Listed are 9 crystals of three elements. For each, maximum zone-centre phonon frequency without LO shift and birefringence were calculated with PBEsol, using VASP 6.6.1.

\begin{tabular}{lrrr}
\hline
crystal & structure & max. phonon at Γ, no LO shift (cm⁻¹) & birefringence, extraordinary less ordinary index \\
\hline
Cs2IBr & Heusler & 70.2 & 0.0000 \\
CsRbCl2 & P4/mmm & 130.6 & -0.0003 \\
RbICl2 & R-3m & 262.6 & 0.4956 \\
KLiTe & P4/nmm & 334.1 & -0.0812 \\
ZnCd2F6 & P-3m1 & 383.7 & 0.0056 \\
AlCuCl4 & P-42c & 499.7 & 0.0456 \\
ScTlF4 & P4/mmm & 527.7 & -0.0258 \\
Ba2HfO4 & I4/mmm & 544.1 & 0.0260 \\
CaZrO3 & P4mm & 594.8 & -0.0434 \\
\hline
\end{tabular}

The highest maximum zone-centre phonon frequency without LO shift in the table is that of CaZrO3 (594.8 cm⁻¹), the lowest that of Cs2IBr (70.2 cm⁻¹). The values of birefringence give no clear indication of maximum zone-centre phonon frequency without LO shift here.